For 14 crystals of space group P6/mmm, the volume per atom, maximum zone-centre phonon frequency without LO shift and minimum optical phonon frequency given here come from PET-OMat-S calculations run in UPET 0.3.1.

```
crystal      volume per atom (Å³)  max. phonon at Γ, no LO shift (cm⁻¹)  min. optical phonon at Γ (cm⁻¹)
NaW3O9                       14.5                                665.87                           -376.8
Mo                           16.0                                195.79                           -199.5
Ru6MoSi6                     14.3                                495.16                           -162.0
WSi2                         14.1                                374.55                           -146.7
ReMoO6                       15.1                                893.50                           -136.7
Pd6MoSi6                     15.1                                446.31                           -106.3
Mg2Bi                        26.3                                227.12                           -100.0
EuCo3Ag2                     17.0                                239.99                             20.0
LaGa2                        24.1                                233.36                             49.3
Ce2Pt3Ru3B4                  13.9                                657.54                             61.8
ThCo2                        17.9                                234.00                             87.2
Mg2WB6                        9.3                                849.11                            100.6
Mg2MoB6                       9.3                                835.75                            117.3
Mg2CrB6                       8.9                                831.45                            139.8
```

Among these crystals, the highest maximum zone-centre phonon frequency without LO shift belongs to ReMoO6 and the lowest maximum zone-centre phonon frequency without LO shift to Mo. As a rule, though not strictly, the volume per atom falls as the maximum zone-centre phonon frequency without LO shift rises in this table. The tendency does not hold for ReMoO6 and Ce2Pt3Ru3B4. With a higher maximum zone-centre phonon frequency without LO shift (893.50 cm⁻¹ against 657.54 cm⁻¹), ReMoO6 still has a larger volume per atom (15.1 Å³ against 13.9 Å³). For the 4 crystals that contain boron, the mean maximum zone-centre phonon frequency without LO shift comes to 793.46 cm⁻¹, while the other crystals give 400.56 cm⁻¹. Going down the group in Mg2CrB6 831.45 cm⁻¹, Mg2MoB6 835.75 cm⁻¹, Mg2WB6 849.11 cm⁻¹, the maximum zone-centre phonon frequency without LO shift grows at every step. In the phonon frequencies listed here, a negative value stands for an imaginary frequency. Such a mode shows that the structure is unstable as given.